We calculated volume per atom, density and net spin moment per atom for 12 crystals that contain tungsten. The method was PBE, and the program was the unnamed code. Unlike the other columns, the mean atomic mass follows from the formula and was not calculated.

| crystal | structure | volume per atom (Å³) | density (g/cm³) | mean atomic mass (u) | net moment per atom (μB) |
|---|---|---|---|---|---|
| FeNiW6 | Pm-3 | 14.95 | 16.91 | 152.20 | 0.275 |
| MnFeW2 | P4/mmm | 13.58 | 14.62 | 119.62 | 0.558 |
| MnW | Cmmm | 13.90 | 14.26 | 119.39 | 0.664 |
| CoW2Si | F-43m | 13.93 | 13.55 | 113.67 | 0.223 |
| CrW4MoN6 | P1 | 10.09 | 13.26 | 80.61 | 0.173 |
| VWO4 | P-42_1m | 10.63 | 7.78 | 49.80 | 0.124 |
| Nb2WMoO8 | C2/m | 11.63 | 7.06 | 49.47 | 0.070 |
| Mn2WB4 | Immm | 8.54 | 9.36 | 48.14 | 0.495 |
| VWO5 | Pmn2_1 | 13.25 | 5.64 | 44.97 | 0.141 |
| CrWO6 | P4/mmm | 13.05 | 5.28 | 41.48 | 0.022 |
| Cr3WO8 | Pm | 11.28 | 5.74 | 38.98 | 0.622 |
| V3WO8 | P1 | 9.85 | 6.53 | 38.72 | 0.417 |

For the volume per atom, Mn2WB4 marks the low end of the table and FeNiW6 the high end. Crystals with a larger volume per atom mostly have a higher mean atomic mass as well. The tendency does not hold for VWO5 and CrW4MoN6. VWO5 has a larger volume per atom (13.25 Å³ vs. 10.09 Å³). Its mean atomic mass is nonetheless lower (44.97 u vs. 80.61 u).